For 8 crystals of space group C2 we calculated minimum direct gap and density with PBE, using CP2K, and collected the results in the table. The mean atomic mass is not a result of the calculations. It follows directly from the formula.

```
crystal    minimum direct gap (eV)  mean atomic mass (u)  density (g/cm³)
Si3C2O10                     5.989                    18            1.938
Zr2SiGeO8                    4.653                    34            2.290
Si3SO8                       4.424                    20            2.383
Si3SeO8                      3.664                    24            2.703
Si3TeO8                      3.435                    28            2.935
Nb2ZnCdS7                    0.796                    53            3.601
Ge2CO6                       3.468                    28            4.040
TeSe5                        0.790                    87            4.915
```

No crystal here exceeds the minimum direct gap of Si3C2O10, which is 5.989 eV, and none falls below that of TeSe5, which is 0.790 eV. Crystals with a higher density mostly have a smaller minimum direct gap. The tendency does not hold for Ge2CO6 and Si3TeO8. The density of Ge2CO6 is higher, at 4.040 g/cm³ against 2.935 g/cm³, but its minimum direct gap is larger: 3.468 eV against 3.435 eV. Averaged over the 5 crystals that contain silicon, the minimum direct gap is 4.433 eV, against 1.685 eV for the rest.